Let us work through a set of 8 point defects in crystals that contain oxygen. Their maximum atomic spin moment and gap between filled and empty levels were calculated with GPAW 26.7.0 at the PBEsol+D3 level and are listed below. All crystal structures were first relaxed with PBEsol, and the calculations were then done on those structures.

```json
[
  {"crystal": "CsIO3", "crystal structure": "R3m", "defect": "25% Si, −1.6% biaxial strain in the (0001) plane", "max. spin moment of an atom (μB)": 0.10, "gap between filled and empty levels (eV)": 0.00},
  {"crystal": "In2Cd3SnO8", "crystal structure": "Cm", "defect": "Hg-doped, cell of 28 atoms", "max. spin moment of an atom (μB)": 0.17, "gap between filled and empty levels (eV)": 0.00},
  {"crystal": "SiO2", "crystal structure": "P4_32_12", "defect": "Sb-doped, cell of 24 atoms", "max. spin moment of an atom (μB)": 0.19, "gap between filled and empty levels (eV)": 0.60},
  {"crystal": "ZnGa2O4", "crystal structure": "spinel", "defect": "Zn vacancy, cell of 27 atoms", "max. spin moment of an atom (μB)": 0.27, "gap between filled and empty levels (eV)": 0.00},
  {"crystal": "Si3GeO8", "crystal structure": "P-4", "defect": "B-doped, cell of 24 atoms", "max. spin moment of an atom (μB)": 0.27, "gap between filled and empty levels (eV)": 0.26},
  {"crystal": "GaAgO2", "crystal structure": "R-3m", "defect": "O interstitial, cell of 29 atoms", "max. spin moment of an atom (μB)": 0.41, "gap between filled and empty levels (eV)": 0.09},
  {"crystal": "BaSb2O6", "crystal structure": "P-31m", "defect": "Sb vacancy, cell of 26 atoms", "max. spin moment of an atom (μB)": 0.42, "gap between filled and empty levels (eV)": 0.31},
  {"crystal": "SiGeO4", "crystal structure": "C222_1", "defect": "Si vacancy, cell of 23 atoms", "max. spin moment of an atom (μB)": 0.60, "gap between filled and empty levels (eV)": 1.23}
]
```

Splitting the table helps here. The 3 crystals that contain silicon average 0.70 eV in gap between filled and empty levels, while the rest average 0.08 eV. There is a clear tendency here: where the gap between filled and empty levels is larger, the maximum atomic spin moment is usually larger too. An exception appears with Sb-doped SiO2 and the O interstitial in GaAgO2. Although Sb-doped SiO2 has the larger gap between filled and empty levels (0.60 eV against 0.09 eV), its maximum atomic spin moment of 0.19 μB is smaller than the 0.41 μB of the O interstitial in GaAgO2.